We calculated the electron affinity, ionisation energy and minimum direct gap of 15 films with (10-10) faces. The method was PBE, and the program was CP2K. The results are in the table. The geometries came from an earlier relaxation with PBEsol.

```
crystal            crystal structure                    film  electron affinity (eV)  ionisation energy (eV)  minimum direct gap (eV)
Ge(10-10)                   P6_3/mmc        13.8 Å, H-capped                    3.21                    3.70                     0.58
Pb3Te2Se(10-10)                P-3m1                   7.7 Å                    4.00                    4.56                     0.65
HgSe(10-10)                   P3_121                   6.1 Å                    4.44                    5.25                     0.81
Pb2SeS(10-10)                   R-3m                   4.9 Å                    3.51                    4.66                     1.19
AlInO3(10-10)               P6_3/mmc                   8.5 Å                    4.40                    5.83                     1.57
GaN(10-10)                  wurtzite                  13.8 Å                    4.03                    5.68                     1.65
Sc2AlGa3N6(10-10)               P31m                   4.9 Å                    2.71                    4.22                     1.70
BP(10-10)                   wurtzite                   8.3 Å                    4.41                    5.12                     1.78
AlGa2N3(10-10)                     –  8 Å, Al at the surface                    3.61                    5.42                     1.89
ScGa2InO6(10-10)               P-3m1                  11.5 Å                    4.53                    6.41                     1.99
Sc2Al3InN6(10-10)               P31m                  14.8 Å                    2.14                    4.25                     2.14
LiAgCl2(10-10)                  R-3m                   5.4 Å                    3.48                    6.08                     2.60
GaF3(10-10)                     R-3c                   7.2 Å                    5.87                    9.56                     3.69
BN(10-10)                   wurtzite                   8.8 Å                    2.68                    6.45                     4.65
AlF3(10-10)                     R-3c                   7.1 Å                    3.78                    9.81                     6.04
```

The largest minimum direct gap belonged to AlF3(10-10). It came to 6.04 eV. The smallest belonged to Ge(10-10), at 0.58 eV. We saw a tendency in the table. Where the ionisation energy was higher, the minimum direct gap was mostly larger too. Compare AlInO3(10-10) with Sc2Al3InN6(10-10). The ionisation energy of AlInO3(10-10) was 5.83 eV, that of Sc2Al3InN6(10-10) was 4.25 eV. The minimum direct gap came to 1.57 eV and 2.14 eV. So the minimum direct gap of AlInO3(10-10) was smaller, against the tendency. Among the crystals that contain selenium, 3 in all, the minimum direct gap averaged 0.88 eV. The remaining crystals averaged 2.52 eV. ScGa2InO6(10-10) and BN(10-10) had nearly the same ionisation energy, 6.41 eV and 6.45 eV. Their minimum direct gap differed clearly: 1.99 eV against 4.65 eV.